Table of formation energy, volume per atom and density for crystals of space group Imm2

The following table holds calculated values. It gives the formation energy, volume per atom and density for 7 crystals of space group Imm2. The calculations used SevenNet-l3i5+D3(BJ) in SevenNet. The mean atomic mass is not a result of the calculations. It follows from the formula of each crystal.

| crystal | formation energy (eV/atom) | volume per atom (Å³) | density (g/cm³) | mean atomic mass (u) |
|---|---|---|---|---|
| ZnSiO3 | -2.14 | 8.844 | 5.3 | 28.3 |
| ScAlInN3 | -0.99 | 10.809 | 5.9 | 38.1 |
| Ge3Sn3N8 | 0.00 | 11.774 | 6.9 | 49.0 |
| BaCaTi2O6 | -3.17 | 12.197 | 5.0 | 36.9 |
| Ga5SbAs2P2 | -0.28 | 22.710 | 5.0 | 68.2 |
| AlIn2SbAs2 | -0.17 | 28.739 | 5.1 | 88.0 |
| Al2GaSb3 | -0.09 | 28.775 | 4.7 | 81.5 |

Crystals with a higher mean atomic mass mostly have a higher formation energy as well. Compare AlIn2SbAs2 with Ge3Sn3N8. The mean atomic mass is higher for AlIn2SbAs2 (88.0 u against 49.0 u). The formation energy is lower for AlIn2SbAs2 (-0.17 eV/atom against 0.00 eV/atom). This runs against the tendency. The highest formation energy belongs to Ge3Sn3N8. The lowest formation energy belongs to BaCaTi2O6.

Not every crystal here has necessarily been made. The calculations cannot tell us which ones can be. Some exist only on paper.